Table: maximum atomic spin moment and maximum gap near the Fermi level for point defects in crystals that contain oxygen

We look at 12 point defects in crystals that contain oxygen in this table. The columns hold the maximum atomic spin moment and maximum gap near the Fermi level. Every value was calculated with VASP 6.6.1 using PBEsol.

| crystal | crystal structure | defect | max. spin moment of an atom (μB) | max. gap near the Fermi level (eV) |
|---|---|---|---|---|
| TiMnO3 | R-3 | V-doped, cell of 40 atoms | 4.222 | 0.5 |
| La2CrFeO6 | R-3 | O vacancy, cell of 29 atoms | 3.697 | 0.4 |
| MgCoGeO4 | Imma | Ge vacancy, cell of 27 atoms | 2.803 | 0.3 |
| Hf3TiO8 | P-43m | Cu-doped, cell of 48 atoms | 1.001 | 2.8 |
| SrTiO3 | P4/mmm | 16.7% V, +1.5% biaxial strain in the (001) plane | 0.701 | 1.2 |
| Mg3B2O6 | Pnnm | 12.5% Hg | 0.405 | 3.4 |
| ZrHfGe2O8 | I-4 | F-doped, cell of 24 atoms | 0.324 | 2.6 |
| ScAlIn2O6 | R3 | Al vacancy, cell of 39 atoms | 0.299 | 2.5 |
| Ca2GeO4 | P2_1/c | Cl-doped, cell of 28 atoms | 0.273 | 1.9 |
| SiO2 | C2 | 25% Sb | 0.237 | 3.3 |
| Si2GeO6 | C2 | 12.5% Al | 0.168 | 4.4 |
| Li3TaO4 | I-43m | Li vacancy, cell of 31 atoms | 0.107 | 4.2 |

- Which crystal has the largest maximum gap near the Fermi level? It is Si2GeO6 with 12.5% Al, at 4.4 eV. The smallest belongs to the Ge vacancy in MgCoGeO4, at 0.3 eV.
- A rough rule holds in this set. A larger maximum atomic spin moment tends to come with a smaller maximum gap near the Fermi level. Treat it as a tendency only.
- Here is a case that breaks the rule. Cu-doped Hf3TiO8 has a maximum atomic spin moment of 1.001 μB, Cl-doped Ca2GeO4 one of 0.273 μB. So the maximum atomic spin moment is larger for Cu-doped Hf3TiO8. Its maximum gap near the Fermi level is 2.8 eV, though, and that is larger than 1.9 eV for Cl-doped Ca2GeO4.